Mean nearest-neighbour distance, longitudinal speed of sound and density for a set of crystals with the rock-salt structure

This table contains 10 crystals with the rock-salt structure. Their mean nearest-neighbour distance, longitudinal speed of sound and density were computed with MACE-MPA-0 in MACE 0.3.16.

| crystal | mean nearest-neighbour distance (Å) | longitudinal speed of sound (km/s) | density (g/cm³) |
|---|---|---|---|
| ZnTe | 2.88 | 3.4 | 6.705 |
| BaS | 3.23 | 4.3 | 4.167 |
| LaP | 3.03 | 5.1 | 5.077 |
| NiS | 2.37 | 6.1 | 5.661 |
| YP | 2.83 | 6.4 | 4.370 |
| HfC | 2.33 | 6.7 | 12.580 |
| AlP | 2.53 | 7.5 | 2.962 |
| ScC | 2.34 | 7.5 | 3.683 |
| ScP | 2.66 | 7.7 | 3.363 |
| AlN | 2.02 | 11.5 | 4.109 |

Crystals with a higher longitudinal speed of sound tend to have a smaller mean nearest-neighbour distance. One departure is seen for ScP, whose longitudinal speed of sound of 7.7 km/s is higher than the 6.7 km/s of HfC, while its mean nearest-neighbour distance of 2.66 Å is larger than the 2.33 Å of HfC.

Values of longitudinal speed of sound extend from 3.4 km/s, calculated for ZnTe, up to 11.5 km/s, calculated for AlN. In the series ScP 7.7 km/s, YP 6.4 km/s, LaP 5.1 km/s, one element is replaced by the next one down its group, and the longitudinal speed of sound falls at each step.